Calculated longitudinal speed of sound, Debye temperature and volume per atom of crystals of space group Pm-3m

For 6 crystals of space group Pm-3m, we report the longitudinal speed of sound, Debye temperature and volume per atom as obtained from calculations with AM05, run in VASP. No calculation is needed for the mean atomic mass, which is obtained from the composition given by the formula.

```
crystal	longitudinal speed of sound (km/s)	mean atomic mass (u)	elastic Debye temperature (K)	volume per atom (Å³)
La3ZrO	3.994	104.79	246	25.1
La3SnO	4.174	110.29	262	24.9
LaB6	8.636	29.11	803	10.1
BaB6	8.634	28.88	813	10.9
CaB6	10.340	14.99	895	10.1
Ti4C3N	10.352	30.19	978	9.7
```

The Debye temperature ranges from 246 K for La3ZrO up to 978 K for Ti4C3N. In general, the Debye temperature follows the longitudinal speed of sound: where the longitudinal speed of sound is higher, the Debye temperature is usually higher too.

One departure from this trend is LaB6: its longitudinal speed of sound of 8.636 km/s is higher than that of BaB6 (8.634 km/s), yet its Debye temperature, 803 K, is lower than the 813 K of BaB6. Taken together, the 3 crystals in the table that contain lanthanum reach a mean Debye temperature of 437 K, while the others average 895 K.